For 12 crystals of space group P3m1, we calculated the elastic constant C13, elastic constant C12 and transverse speed of sound with PET-OMat-S, using UPET. The results are collected in the table that follows.

```
crystal,C13 (GPa),C12 (GPa),transverse speed of sound (km/s)
HfNbAlN3,166.64,173.2,3.8
Al4PN3,91.44,77.4,5.2
MgZn2SeS2,34.83,41.2,2.6
ZnCd3Te4,21.68,28.7,1.6
InAu2SnSb,52.44,63.0,0.6
ZnCdTe2,21.26,29.0,1.7
Hf4TiNbN6,189.26,157.3,3.4
NbCrMo2C2,152.29,131.3,3.7
Ti2VCN2,172.29,157.7,5.4
In2Pd2Bi,64.45,66.3,1.4
TiTa3N2,172.40,153.1,2.6
Co10NiPd,77.18,113.4,3.1
```

The transverse speed of sound and the elastic constant C12 are broadly linked, in that crystals with a higher transverse speed of sound mostly show a higher elastic constant C12. The tendency does not hold everywhere. Compared with Hf4TiNbN6, Al4PN3 has a higher transverse speed of sound (5.2 km/s against 3.4 km/s) but a lower elastic constant C12 (77.4 GPa against 157.3 GPa). The tendency does not hold for MgZn2SeS2 and In2Pd2Bi either. Here MgZn2SeS2 is the crystal with the higher transverse speed of sound, 2.6 km/s as opposed to 1.4 km/s, while its elastic constant C12 (41.2 GPa) is lower than that of In2Pd2Bi (66.3 GPa). The 5 crystals that contain nitrogen have a mean transverse speed of sound of 4.1 km/s, while the rest average 2.1 km/s.